## Computed Fermi velocity and mean nearest-neighbour distance for a set of crystals of three elements

For each of 8 crystals of three elements, we calculated the Fermi velocity and mean nearest-neighbour distance with PBEsol, using VASP 6.6.1, and the results are collected in the table below.

| crystal | structure | mean Fermi velocity (×10⁵ m/s) | mean nearest-neighbour distance (Å) |
|---|---|---|---|
| Hf2AlC | Imm2 | 2.9 | 2.253 |
| Ga2CoRu | P4/mmm | 3.6 | 2.512 |
| TiWC2 | Pmm2 | 2.7 | 2.166 |
| LiHg2Bi | Heusler | 6.4 | 3.134 |
| NiAuO2 | R-3m | 2.8 | 1.970 |
| Al2FeIr | Heusler | 3.9 | 2.531 |
| SrMg2Pb | P4/mmm | 6.4 | 3.276 |
| Ta2SeC | Imm2 | 3.6 | 2.356 |

- At one end of the range is SrMg2Pb, whose mean nearest-neighbour distance is largest in the table at 3.276 Å, and at the other end is NiAuO2, whose mean nearest-neighbour distance is smallest, at 1.970 Å.
- As a rule, though not without exceptions, the crystals whose Fermi velocity is higher also have a larger mean nearest-neighbour distance.
- One exception is worth pointing out: NiAuO2 has a higher Fermi velocity than TiWC2 (2.8 ×10⁵ m/s against 2.7 ×10⁵ m/s), but its mean nearest-neighbour distance is smaller, 1.970 Å compared with 2.166 Å.